For 13 point defects in crystals that contain cerium, the maximum atomic spin moment and maximum shift of a host atom were calculated with PBEsol in VASP and collected in the table below.

| crystal | crystal structure | defect | max. spin moment of an atom (μB) | max. shift of a host atom (Å) |
|---|---|---|---|---|
| LaCeO3 | P3m1 | La vacancy, cell of 29 atoms | 0.508 | 0.78 |
| CeCoSi | P4/nmm | Co-on-Si antisite, cell of 24 atoms | 0.332 | 0.14 |
| BaNaCeAsO6 | F-43m | Ce-on-Ba antisite, cell of 40 atoms | 0.822 | 0.44 |
| CeB6 | Pm-3m | Ce vacancy, cell of 27 atoms | 0.640 | 0.01 |
| LaCeSb2Te2 | P4mm | La-on-Ce antisite, cell of 24 atoms | 0.449 | 0.05 |
| CeNiAs | P6_3/mmc | Ni vacancy, cell of 23 atoms | 0.651 | 0.04 |
| CeY2H9 | P-3m1 | Y vacancy, cell of 35 atoms | 0.189 | 0.31 |
| CeO2 | fluorite | Cu interstitial, cell of 25 atoms | 0.160 | 0.06 |
| LaCeH4 | R-3m | Ce-on-La antisite, cell of 24 atoms | 0.744 | 0.06 |
| Li8CeO6 | R-3 | Li vacancy (3-fold site), cell of 29 atoms | 0.108 | 0.20 |
| LaCeCl6 | P-6 | Kr interstitial, cell of 25 atoms | 0.975 | 0.33 |
| CeAl2 | cubic Laves | Ce-on-Al antisite, cell of 24 atoms | 0.487 | 0.15 |
| Ce2O3 | P-3m1 | Cu interstitial, cell of 31 atoms | 0.871 | 0.10 |

No crystal in the table exceeded the Kr interstitial in LaCeCl6 in maximum atomic spin moment, which came to 0.975 μB, and none fell below the Li vacancy in Li8CeO6, at 0.108 μB. Between the maximum shift of a host atom and the maximum atomic spin moment, the table revealed no consistent tendency.